# Data on volume per atom and formation energy for crystals of space group Pmn2_1

The table below holds the volume per atom and formation energy of 9 crystals of space group Pmn2_1, obtained from PBEsol calculations performed in Quantum ESPRESSO 7.5.

<table>
<tr><th>crystal</th><th>volume per atom (Å³)</th><th>formation energy (eV/atom)</th></tr>
<tr><td>ZnBeO2</td><td>9.03</td><td>-2.062</td></tr>
<tr><td>WSiC2</td><td>11.46</td><td>0.337</td></tr>
<tr><td>Mo2SiC</td><td>12.60</td><td>-0.163</td></tr>
<tr><td>NiRuSi2</td><td>12.61</td><td>-0.649</td></tr>
<tr><td>NiRuSiGe</td><td>13.24</td><td>-0.492</td></tr>
<tr><td>CuAgSb2O4</td><td>14.24</td><td>-0.759</td></tr>
<tr><td>OsSnSe</td><td>19.36</td><td>-0.098</td></tr>
<tr><td>CuAgSb2S4</td><td>21.24</td><td>-0.245</td></tr>
<tr><td>CuAgSb2Se4</td><td>24.25</td><td>-0.166</td></tr>
</table>

With 0.337 eV/atom, WSiC2 shows the highest formation energy. ZnBeO2 shows the lowest, with -2.062 eV/atom. Across these crystals, the formation energy does not follow the volume per atom in any evident way. The formation energy grows steadily as one element descends its group: CuAgSb2O4 -0.759 eV/atom, CuAgSb2S4 -0.245 eV/atom, CuAgSb2Se4 -0.166 eV/atom.